Distance to the site's neighbours and substitution energy for a set of sulfur-doped crystals

I calculated distance to the site's neighbours and substitution energy for 12 sulfur-doped crystals with r2SCAN, using the unnamed plane-wave code. The results are collected in the table below.

\begin{tabular}{lrrrr}
\hline
crystal & crystal structure & defect & mean distance to neighbours (Å) & substitution energy (eV) \\
\hline
ZrTe & WC type & S-doped, cell of 36 atoms & 2.7863 & -0.931 \\
CdGeAs2 & I-42d & S-doped, cell of 32 atoms & 2.5641 & 0.129 \\
Ga4CdSb4Se & R3m & S-doped, cell of 30 atoms & 2.5186 & 0.200 \\
Mg2ZnCdSe4 & I-42m & S-doped, cell of 32 atoms & 2.4707 & -0.263 \\
Hf8CN4 & R-3m & S-doped, cell of 26 atoms & 2.4144 & 2.084 \\
Ti4C3N & R-3m & S-doped, cell of 32 atoms & 2.3323 & 2.241 \\
NbO & Pm-3m & S-doped, cell of 24 atoms & 2.3145 & 4.191 \\
Li3N & P6/mmm & S-doped, cell of 32 atoms & 2.2937 & -1.071 \\
GaCuO2 & Pna2\_1 & S-doped, cell of 32 atoms & 2.1995 & 1.686 \\
MgSiO3 & Pnma & S-doped, cell of 40 atoms & 2.1907 & 6.601 \\
BaWO4 & I4\_1/a & S-doped, cell of 24 atoms & 2.1893 & 3.063 \\
ZrSiO4 & I4\_1/a & S-doped, cell of 24 atoms & 2.1639 & 5.604 \\
\hline
\end{tabular}

I find the largest distance to the site's neighbours for S-doped ZrTe (2.7863 Å) and the smallest for S-doped ZrSiO4 (2.1639 Å). Crystals with a higher substitution energy mostly have a smaller distance to the site's neighbours. S-doped Ga4CdSb4Se and S-doped Li3N are an exception. S-doped Ga4CdSb4Se has the higher substitution energy (0.200 eV against -1.071 eV). Yet its distance to the site's neighbours is larger, at 2.5186 Å against 2.2937 Å.

I treat the defects as neutral and give their energies for exchange of atoms with the pure elements.